Here we collect 11 point defects in crystals that contain antimony. For each one the table gives the maximum shift of a host atom, outward shift of the neighbours and defect formation energy, calculated with MACE-MPA-0+D3(BJ) using MACE 0.3.16.

| crystal | crystal structure | defect | max. shift of a host atom (Å) | mean outward shift of neighbours (Å) | defect formation energy (eV) |
|---|---|---|---|---|---|
| Ga4In4SbAs7 | Amm2 | As vacancy (site 3 of 5), cell of 31 atoms | 0.66 | -0.50 | 2.065 |
| Sb4Te3S3 | P1 | S-on-Sb antisite (next to 2 S and 4 Te), cell of 40 atoms | 0.45 | 0.09 | 0.930 |
| TaSbO5 | Amm2 | Ta vacancy, cell of 27 atoms | 0.44 | 0.09 | 16.971 |
| SbOF | Pnma | O vacancy, cell of 23 atoms | 0.43 | -0.03 | 4.171 |
| InSbTe2Se | R3m | Sb vacancy (site 1 of 2), cell of 29 atoms | 0.34 | -0.01 | 1.421 |
| GaInSbP | Pmm2 | In-on-P antisite, cell of 32 atoms | 0.31 | 0.19 | 1.350 |
| Al4SbAs3 | P3m1 | Al vacancy (site 1 of 4), cell of 31 atoms | 0.24 | -0.21 | 3.562 |
| Ga2In3Sb2As3 | R3m | As-on-In antisite (next to 1 As and 3 Sb), cell of 30 atoms | 0.16 | -0.08 | 0.877 |
| GaInSbAs | R3m | Ga-on-In antisite, cell of 28 atoms | 0.15 | -0.13 | -0.102 |
| Al2SbP | P-4m2 | Al-on-Sb antisite, cell of 32 atoms | 0.14 | -0.09 | 1.577 |
| BiSb5Te9 | Cm | Sb-on-Te antisite (site 9 of 9), cell of 30 atoms | 0.07 | -0.06 | 0.677 |

We do not see any clear link between maximum shift of a host atom and outward shift of the neighbours for these crystals. The 4 crystals that contain arsenic have a mean outward shift of the neighbours of -0.23 Å. For the others the mean is 0.03 Å. The largest outward shift of the neighbours in the table belongs to the In-on-P antisite in GaInSbP (0.19 Å). The smallest outward shift of the neighbours belongs to the As vacancy in Ga4In4SbAs7 (-0.50 Å).

All defects here are neutral. Their energies refer to atoms exchanged with the pure elements.